**Band gaps of crystals of three elements**

I calculated the band gaps of 10 crystals of three elements with GLLB-SC, using GPAW, and collect the results in the table below. I took the crystal structures from earlier relaxations performed with HSE06+D3. Unlike the other columns, the mean atomic mass is not a result of the calculations but is fixed by the formula.

```
crystal    structure  mean atomic mass (u)  band gap (eV)
ZrSeS             P1                 67.42          1.558
ZnH6C2        P2_1/c                 10.61          7.138
Bi4As2Se3      P-3m1                135.85          0.788
H3SeC4        P2_1/c                 16.25          3.672
PNF2          Cmc2_1                 20.74          9.646
AlIn2Se3          P1                 82.26          1.995
GaHgCl4          P-1                 68.69          4.528
AsNF2         Cmc2_1                 31.73          5.848
Ga2SnI6           R3                113.28          2.994
MgH6C2        P2_1/c                  6.04          6.397
```

On the whole, the band gap falls as the mean atomic mass rises: where the mean atomic mass is higher, the band gap is mostly smaller. The trend breaks down for PNF2 relative to MgH6C2. Its mean atomic mass is higher, at 20.74 u against 6.04 u, but its band gap is larger, at 9.646 eV against 6.397 eV. The mean band gap is 2.003 eV among the 4 crystals that contain selenium and 6.092 eV among those that do not.